### Calculated mean nearest-neighbour distance and surface energy for films that contain vanadium

This table lists the mean nearest-neighbour distance and surface energy of 15 films that contain vanadium, calculated with PET-OMat-S in UPET 0.3.1.

| crystal | crystal structure | film | mean nearest-neighbour distance (Å) | surface energy (J/m²) |
|---|---|---|---|---|
| Ti2VC3(001) | Immm | 18.0 Å | 2.094 | 3.2 |
| V2C(10-10) | CdI2 type | 9.9 Å | 1.999 | 3.2 |
| TaVP2(010) | Imm2 | 9.9 Å | 2.410 | 2.5 |
| V8Au(101) | I4/mmm | 11.6 Å | 2.487 | 2.4 |
| VReSi4(100) | C2/m | 19.1 Å | 2.534 | 2.2 |
| V3CN2(10-10) | P-3m1 | 7.6 Å | 1.912 | 2.1 |
| VP(11-20) | NiAs type | 11.0 Å | 2.344 | 1.9 |
| V2Al5(100) | P4/mbm | 9.0 Å | 2.634 | 1.9 |
| VGaC2(11-20) | R3m | 9.9 Å | 1.892 | 1.7 |
| VN(11-20) | wurtzite | 5.9 Å | 1.852 | 1.3 |
| Ti5VN6(100) | C2/m | 12.6 Å | 2.064 | 1.0 |
| NbVO4(100) | P-42_1m | 4.7 Å | 1.896 | 0.9 |
| LaVO4(110) | I4_1/amd | 7.9 Å | 1.860 | 0.6 |
| Li2VAlO4(100) | Pmmn | 8.1 Å | 1.879 | 0.6 |
| TiVO4(100) | Cmmm | 12.9 Å | 1.867 | 0.3 |

A larger mean nearest-neighbour distance goes, for most of the crystals, with a higher surface energy. The tendency does not hold for V2Al5(100) and V2C(10-10). Although the mean nearest-neighbour distance of V2Al5(100) is larger (2.634 Å compared with 1.999 Å), its surface energy, 1.9 J/m², is lower than that of V2C(10-10), 3.2 J/m². For the 4 crystals that contain oxygen, the surface energy averages 0.6 J/m². The other crystals average 2.1 J/m². A similar mean nearest-neighbour distance does not imply a similar surface energy: VGaC2(11-20) (1.892 Å, 1.7 J/m²) and TiVO4(100) (1.867 Å, 0.3 J/m²) are an example.